### Calculated formation energy and net spin moment per atom of crystals of four elements

For 10 crystals of four elements, we report the formation energy and net spin moment per atom as obtained from calculations with PBEsol, run in GPAW. The mean atomic mass is included for reference and comes from the formula, not from the calculations.

\begin{tabular}{lrrr}
\hline
crystal & formation energy (eV/atom) & net moment per atom (μB) & mean atomic mass (u) \\
\hline
HfTi2VO8 (Pmmm) & -2.947 & 0.1 & 38 \\
Hf2TiVO8 (Cm) & -3.051 & 0.1 & 49 \\
NbRuPb2O6 (I4/m) & -1.643 & 0.1 & 70 \\
MnCoAs2P2 (P2) & -0.443 & 0.1 & 54 \\
MnCd2Re5Ge4 (Cmmm) & 0.331 & 0.2 & 125 \\
MnCr4FeB4 (P4/m) & -0.477 & 0.3 & 36 \\
Fe6CoNiB8 (C2) & -0.422 & 0.5 & 34 \\
ScInCo6N2 (P4/mmm) & -0.248 & 0.5 & 54 \\
Fe2CoNiB2 (Cm) & -0.307 & 0.8 & 42 \\
MnFe2Ni6Pd3 (Pmm2) & -0.075 & 1.2 & 70 \\
\hline
\end{tabular}

Among the crystals listed, the highest formation energy belongs to MnCd2Re5Ge4 (0.331 eV/atom) and the lowest formation energy to Hf2TiVO8 (-3.051 eV/atom). The formation energies and net spin moments per atom in the table broadly rise together, so that a crystal with a higher formation energy usually also has a larger net spin moment per atom. One departure from this trend is MnCd2Re5Ge4: its formation energy of 0.331 eV/atom is higher than that of Fe2CoNiB2 (-0.307 eV/atom), yet its net spin moment per atom, 0.2 μB, is smaller than the 0.8 μB of Fe2CoNiB2.